Crystals of three elements: effective hole mass and band gap

Below are HLE17 values of effective hole mass and band gap for 16 crystals of three elements, obtained with VASP 6.6.1. Before these calculations, each structure was relaxed with r2SCAN. Unlike the other columns, the mean atomic mass is fixed by the formula alone.

| crystal | structure | mean atomic mass (u) | hole mass (mₑ) | band gap (eV) |
|---|---|---|---|---|
| TaTlPt | half-Heusler | 193.5 | 0.13 | 0.41 |
| TaInPt | half-Heusler | 163.6 | 0.12 | 0.35 |
| TaGaPt | half-Heusler | 148.6 | 0.14 | 0.42 |
| Sr2CaTe3 | P-3m1 | 99.7 | 0.45 | 2.48 |
| Ba6GeO8 | Fm-3m | 68.3 | 1.40 | 2.13 |
| NbBiO4 | Cmc2_1 | 61.0 | 1.70 | 2.48 |
| Hf2CN4 | P-3m1 | 60.7 | 1.55 | 2.71 |
| Sr6GeO8 | Fm-3m | 48.4 | 1.52 | 2.95 |
| Ga6AsN5 | P31m | 46.9 | 0.42 | 1.40 |
| TiZnN2 | P3m1 | 35.3 | 0.45 | 1.26 |
| Si4SnC5 | P3m1 | 29.1 | 0.61 | 1.36 |
| Al4P3N | Amm2 | 26.9 | 0.41 | 0.48 |
| Al2PN | Pmc2_1 | 24.7 | 0.55 | 1.30 |
| Si4GeC5 | P3m1 | 24.5 | 0.56 | 2.46 |
| Ti2CN4 | P-3m1 | 23.4 | 2.01 | 0.97 |
| B2PN | Pmc2_1 | 16.7 | 0.42 | 1.96 |

The effective hole mass ranges from 0.12 mₑ for TaInPt to 2.01 mₑ for Ti2CN4. Where the effective hole mass is larger, the band gap is usually larger too. Ti2CN4 and Sr2CaTe3 run against this trend. The effective hole mass of Ti2CN4 is larger (2.01 mₑ against 0.45 mₑ), but its band gap is smaller (0.97 eV against 2.48 eV). The mean effective hole mass is 1.54 mₑ for the 3 crystals that contain oxygen and 0.60 mₑ for all others. Replacing one element by its heavier group neighbours changes the effective hole mass without a consistent direction: TaGaPt 0.14 mₑ, TaInPt 0.12 mₑ, TaTlPt 0.13 mₑ.